The table lists maximum zone-centre phonon frequency without LO shift, minimum optical phonon frequency and volume per atom for 13 crystals of two elements. All values were calculated with PBE in SIESTA 5.4.2.

| crystal | structure | max. phonon at Γ, no LO shift (cm⁻¹) | min. optical phonon at Γ (cm⁻¹) | volume per atom (Å³) |
|---|---|---|---|---|
| Ag3Sb | Cu3Au type | 138.0 | 77.36 | 20.032 |
| LaPd3 | Cu3Au type | 155.0 | 92.46 | 18.924 |
| Hf2Cu | I4/mmm | 161.1 | 125.38 | 18.651 |
| AuPt | R-3m | 165.5 | 56.90 | 16.794 |
| Zr2Ag | I4/mmm | 200.9 | 121.38 | 21.366 |
| Mg2Pb | antifluorite | 217.5 | 161.97 | 27.911 |
| Nb3Mo | Fm-3m | 236.3 | 187.90 | 17.494 |
| TiCu | P4/nmm | 295.3 | 179.76 | 14.386 |
| RhS2 | rutile | 417.8 | -142.63 | 18.205 |
| NbN | WC type | 534.8 | 516.69 | 10.979 |
| CaO2 | I4/mmm | 853.7 | 42.91 | 12.938 |
| WO3 | P4/ncc | 1041.4 | -111.48 | 13.783 |
| SiC7 | P-43m | 1208.8 | 523.19 | 7.030 |

- Where the maximum zone-centre phonon frequency without LO shift is higher, the volume per atom is usually smaller.
- One exception involves Mg2Pb and LaPd3. Of the two, Mg2Pb has the higher maximum zone-centre phonon frequency without LO shift, 217.5 cm⁻¹ to 155.0 cm⁻¹. Its volume per atom, at 27.911 Å³, is larger than the 18.924 Å³ of LaPd3.
- Mg2Pb has the largest volume per atom in the table, at 27.911 Å³. SiC7 has the smallest, at 7.030 Å³.

The table lists imaginary phonon frequencies as negative numbers. Any such value means this form of the structure is not stable.